**Calculated outward shift of the neighbours and gap between filled and empty levels of point defects in crystals that contain oxygen**

The table below gives the outward shift of the neighbours and gap between filled and empty levels of 15 point defects in crystals that contain oxygen, as calculated with PBEsol in VASP.

| crystal | crystal structure | defect | mean outward shift of neighbours (Å) | gap between filled and empty levels (eV) |
|---|---|---|---|---|
| NaRhO2 | R-3m | O vacancy, −3% biaxial strain in the (0001) plane, cell of 27 atoms | -0.083 | 1.16 |
| Na3CuO2 | Ibam | Na vacancy (4-fold site), cell of 23 atoms | 0.009 | 0.05 |
| AlGaO3 | Cm | O vacancy (site 6 of 6), cell of 29 atoms | -0.058 | 2.75 |
| MoPbO4 | I4_1/a | Mo vacancy, cell of 23 atoms | 0.866 | 0.45 |
| Li2NbSbO6 | R3 | Nb-on-Sb antisite, cell of 40 atoms | -0.009 | 2.86 |
| Ga2O3 | C2/m | Ga vacancy (4-fold site), cell of 29 atoms | 0.055 | 0.03 |
| MgAlInO4 | R3m | Al-on-In antisite, cell of 28 atoms | -0.175 | 2.49 |
| WMoO6 | P4mm | W vacancy, −1.6% biaxial strain in the (001) plane, cell of 31 atoms | 0.074 | 0.00 |
| Zn5CdO6 | R3 | O vacancy (site 3 of 4), cell of 23 atoms | -0.181 | 1.00 |
| GaIn3O6 | R3 | In vacancy (site 2 of 3), cell of 39 atoms | 0.168 | 0.03 |
| ZrHf3O8 | P-42m | Hf vacancy (site 1 of 2), cell of 23 atoms | 0.063 | 0.13 |
| HfTiO4 | P2_1/m | Ti-on-Hf antisite, cell of 24 atoms | -0.092 | 3.07 |
| MgZnO2 | Cm | Zn vacancy, +3% biaxial strain in the (11-20) plane, cell of 31 atoms | 0.427 | 0.00 |
| CaZnO2 | P3m1 | O vacancy (site 5 of 6), cell of 35 atoms | -0.008 | 0.82 |
| Ca4Sb2O | I4/mmm | Ca vacancy (10-fold site), cell of 34 atoms | 0.340 | 0.00 |

A tendency is apparent: the outward shift of the neighbours is mostly smaller in those crystals where the gap between filled and empty levels is larger. Compare the Mo vacancy in MoPbO4 and the W vacancy in WMoO6: the gap between filled and empty levels is larger for the Mo vacancy in MoPbO4 (0.45 eV against 0.00 eV), whereas the outward shift of the neighbours of the Mo vacancy in MoPbO4 is larger (0.866 Å against 0.074 Å). This does not follow the tendency.